For this part of the report we calculated the formation energy, density and volume per atom of 9 crystals of space group P2/m using PBEsol in VASP 6.6.1, and the results are collected in the table.

```
crystal       formation energy (eV/atom)  density (g/cm³)  volume per atom (Å³)
TiFeTe4                            -0.36             7.15                 23.78
Mg4HfSnO8                          -2.73             5.54                 11.18
Al7Co3Ni2Pt2                       -0.72             8.42                 12.31
BaCaGa2Bi2                         -0.54             6.71                 30.33
Al6Cu2Ir                           -0.25             5.45                 16.30
YSc2AlN4                           -1.68             4.76                 11.41
ZrHf2WN4                           -1.51            12.91                 11.06
Sc5InN6                            -1.69             5.13                 11.43
HfTi5N6                            -1.94             7.17                  9.68
```

When we compare the formation energy with the volume per atom, we see that a higher formation energy usually comes with a larger volume per atom. One case that goes against this is Al6Cu2Ir compared with BaCaGa2Bi2. With a formation energy of -0.25 eV/atom against -0.54 eV/atom, Al6Cu2Ir has the higher formation energy, but its volume per atom of 16.30 Å³ is smaller than the 30.33 Å³ of BaCaGa2Bi2. For the 4 crystals in the table that contain nitrogen, the mean volume per atom comes to 10.89 Å³. For all the others it is 18.78 Å³. The volume per atom ranges from 9.68 Å³ for HfTi5N6 up to 30.33 Å³ for BaCaGa2Bi2. It is worth remembering that some of these crystals exist only on paper, and calculations of this kind do not show which ones can be made.